**Calculated density of states near the Fermi level and maximum atomic spin moment of films that contain titanium**

Listed are 6 films that contain titanium with their density of states near the Fermi level and maximum atomic spin moment, all computed at the LDA (VWN) level in FLEUR. All calculations use structures relaxed earlier with PBEsol.

| crystal | crystal structure | film | DOS within 0.2 eV of the Fermi level (states/eV per atom) | max. spin moment of an atom (μB) |
|---|---|---|---|---|
| TiAg3(111) | Cu3Au type | 9.4 Å | 1.30 | 1.282 |
| Ti3Ag2Au4(001) | – | 13 Å, Ag at the surface | 1.29 | 0.000 |
| TiAu2(001) | – | 13 Å, Au at the surface | 1.11 | 0.001 |
| Ti3Au4Pd2(001) | – | 13 Å, Pd at the surface | 1.00 | 0.000 |
| Ti3Au4Hg2(001) | – | 13 Å, Hg at the surface | 0.91 | 0.307 |
| TiN(11-20) | – | 7 Å, Ti at the surface | 0.68 | 0.128 |

No clear link between density of states near the Fermi level and maximum atomic spin moment appears here. The density of states near the Fermi level is highest for TiAg3(111) and lowest for TiN(11-20), at 1.30 states/eV per atom and 0.68 states/eV per atom. TiAg3(111) and Ti3Ag2Au4(001) have nearly the same density of states near the Fermi level (1.30 states/eV per atom and 1.29 states/eV per atom) but clearly different maximum atomic spin moment (1.282 μB and 0.000 μB).